We compute the effective electron mass, lattice parameter b and minimum direct gap of 11 crystals of space group Amm2 that contain oxygen with TPSS, using VASP 6.6.1, and collect the results in the table below.

\begin{tabular}{lrrr}
\hline
crystal & electron mass (mₑ) & b (Å) & minimum direct gap (eV) \\
\hline
BaCaHf2O6 & 0.7 & 5.8298 & 4.16 \\
KLaHf2O6 & 0.6 & 5.7928 & 3.85 \\
BaCaZr2O6 & 0.7 & 5.8782 & 3.83 \\
ScTaGe2O6 & 0.5 & 5.8186 & 3.23 \\
Ba3ZrTi2O9 & 0.8 & 5.8264 & 2.89 \\
Ba3HfTi2O9 & 1.8 & 5.7987 & 2.81 \\
ScTaPb2O6 & 0.8 & 5.8044 & 2.77 \\
ScTaSn2O6 & 0.4 & 5.8449 & 2.48 \\
KLaTi2O6 & 0.6 & 5.5459 & 2.11 \\
BaCaSn2O6 & 0.2 & 5.8012 & 1.87 \\
Ba2ScTaO6 & 0.5 & 5.8296 & 1.44 \\
\hline
\end{tabular}

The largest lattice parameter b belongs to BaCaZr2O6 (5.8782 Å) and the smallest lattice parameter b to KLaTi2O6 (5.5459 Å). In this set, the minimum direct gap does not follow the lattice parameter b in any evident way. The lattice parameter b follows no steady direction through ScTaGe2O6 5.8186 Å, ScTaSn2O6 5.8449 Å, ScTaPb2O6 5.8044 Å, although only a single element descends its group. For the 3 entries that contain titanium, the average lattice parameter b comes to 5.7237 Å, while the remaining entries average 5.8249 Å. Ba3ZrTi2O9 and Ba2ScTaO6 have nearly the same lattice parameter b (5.8264 Å and 5.8296 Å) but clearly different minimum direct gap (2.89 eV and 1.44 eV).